### Distance to the site's neighbours and maximum gap near the Fermi level for point defects in crystals that contain yttrium

The following 8 point defects in crystals that contain yttrium are listed with their distance to the site's neighbours and maximum gap near the Fermi level, as calculated in CP2K 2026.2 with LDA.

<table>
<tr><th>crystal</th><th>crystal structure</th><th>defect</th><th>mean distance to neighbours (Å)</th><th>max. gap near the Fermi level (eV)</th></tr>
<tr><td>Y2Sc5InN8</td><td>C222</td><td>20% Ti</td><td>2.17</td><td>0.2</td></tr>
<tr><td>YSc2InN4</td><td>Pmm2</td><td>6.25% C, +2% biaxial strain in the (001) plane</td><td>2.34</td><td>0.3</td></tr>
<tr><td>YCuSO</td><td>Pmm2</td><td>F-doped, +1.6% biaxial strain in the (001) plane, cell of 32 atoms</td><td>2.60</td><td>0.3</td></tr>
<tr><td>Y2C3N6</td><td>C2/m</td><td>16.7% As</td><td>1.77</td><td>1.0</td></tr>
<tr><td>YScInN3</td><td>C2/m</td><td>25% Cd</td><td>2.45</td><td>1.1</td></tr>
<tr><td>Y2CdS4</td><td>spinel</td><td>Bi-doped, cell of 28 atoms</td><td>2.66</td><td>1.2</td></tr>
<tr><td>NaYS2</td><td>R-3m</td><td>14.3% Cd</td><td>2.78</td><td>2.0</td></tr>
<tr><td>YScO3</td><td>R3c</td><td>8.33% Cl</td><td>2.64</td><td>4.0</td></tr>
</table>

Crystals with a larger distance to the site's neighbours mostly have a larger maximum gap near the Fermi level as well. One exception: YSc2InN4 with 6.25% C, with distance to the site's neighbours 2.34 Å, has a maximum gap near the Fermi level of 0.3 eV, while Y2C3N6 with 16.7% As, with distance to the site's neighbours 1.77 Å, has 1.0 eV. So YSc2InN4 with 6.25% C has the larger distance to the site's neighbours but its maximum gap near the Fermi level is smaller. Of the crystals listed, NaYS2 with 14.3% Cd has the largest distance to the site's neighbours and Y2C3N6 with 16.7% As the smallest.